# Transverse speed of sound, elastic constant C12 and longitudinal speed of sound of crystals of space group R3m

Listed here are 12 crystals of space group R3m together with their transverse speed of sound, elastic constant C12 and longitudinal speed of sound, each value having been calculated at the PET-MAD-S 1.6+D3(BJ) level in UPET.

```json
[
  {"crystal": "Cd4HgTe3Se2", "transverse speed of sound (km/s)": 1.462, "C12 (GPa)": 33.60, "longitudinal speed of sound (km/s)": 3.144},
  {"crystal": "Mg2Zn3SeS4", "transverse speed of sound (km/s)": 2.707, "C12 (GPa)": 52.06, "longitudinal speed of sound (km/s)": 5.341},
  {"crystal": "ZnSiN2", "transverse speed of sound (km/s)": 4.520, "C12 (GPa)": 115.95, "longitudinal speed of sound (km/s)": 8.157},
  {"crystal": "ZnHgTeSe", "transverse speed of sound (km/s)": 1.581, "C12 (GPa)": 31.68, "longitudinal speed of sound (km/s)": 3.200},
  {"crystal": "ZnS", "transverse speed of sound (km/s)": 2.823, "C12 (GPa)": 58.56, "longitudinal speed of sound (km/s)": 5.407},
  {"crystal": "MgHgTeSe", "transverse speed of sound (km/s)": 1.562, "C12 (GPa)": 34.83, "longitudinal speed of sound (km/s)": 3.263},
  {"crystal": "Al2PN", "transverse speed of sound (km/s)": 4.930, "C12 (GPa)": 61.01, "longitudinal speed of sound (km/s)": 8.774},
  {"crystal": "Al7Sb4P3", "transverse speed of sound (km/s)": 3.023, "C12 (GPa)": 39.70, "longitudinal speed of sound (km/s)": 5.425},
  {"crystal": "Hg2TeSe", "transverse speed of sound (km/s)": 1.216, "C12 (GPa)": 34.08, "longitudinal speed of sound (km/s)": 2.740},
  {"crystal": "Al2AsP", "transverse speed of sound (km/s)": 3.755, "C12 (GPa)": 46.31, "longitudinal speed of sound (km/s)": 6.566},
  {"crystal": "Zn2Cd3Te5", "transverse speed of sound (km/s)": 1.687, "C12 (GPa)": 30.35, "longitudinal speed of sound (km/s)": 3.354},
  {"crystal": "Al3GaSbAs3", "transverse speed of sound (km/s)": 2.889, "C12 (GPa)": 40.07, "longitudinal speed of sound (km/s)": 5.104}
]
```

Among the crystals in the table, ZnSiN2 has the highest elastic constant C12, at 115.95 GPa, while Zn2Cd3Te5 has the lowest, at 30.35 GPa. A higher longitudinal speed of sound is usually accompanied by a higher elastic constant C12 in this table. Not every crystal fits. Zn2Cd3Te5 has a higher longitudinal speed of sound than Hg2TeSe (3.354 km/s against 2.740 km/s), but a lower elastic constant C12 (30.35 GPa against 34.08 GPa).